# Formation energy, lattice parameter a and density for a set of crystals of space group P-4m2 that contain platinum

We calculated the formation energy, lattice parameter a and density for 8 crystals of space group P-4m2 that contain platinum and collected the results in the table below. The method was LDA, and the program was VASP.

```
crystal,formation energy (eV/atom),a (Å),density (g/cm³)
FePd3Pt4,-0.0749,3.850,16.896
FeNi3Pt4,-0.0814,3.683,16.483
MnCoNi3Pt3,-0.0772,3.648,14.827
La2Pd3Pt3,-0.8182,4.140,13.913
Co3Ni3Pt2,-0.0449,3.570,13.589
NiPdPt2Si2,-0.6700,3.897,11.873
Cu3PtAs2,-0.0422,3.824,10.400
Ti2Pt2SiGe,-0.9529,4.132,9.749
```

The formation energy and the lattice parameter a tended to move in opposite directions. Crystals whose formation energy was higher mostly had a lattice parameter a that was smaller. The trend did not hold for every pair. FePd3Pt4 had the higher formation energy (−0.0749 eV/atom against −0.0814 eV/atom), yet its lattice parameter a (3.850 Å) was larger than that of FeNi3Pt4 (3.683 Å). It was also useful to average by group. For the 4 crystals that contain nickel, the mean lattice parameter a came to 3.700 Å, compared with 3.986 Å for the remaining crystals. Of all the crystals, La2Pd3Pt3 had the largest lattice parameter a (4.140 Å), while Co3Ni3Pt2 had the smallest (3.570 Å).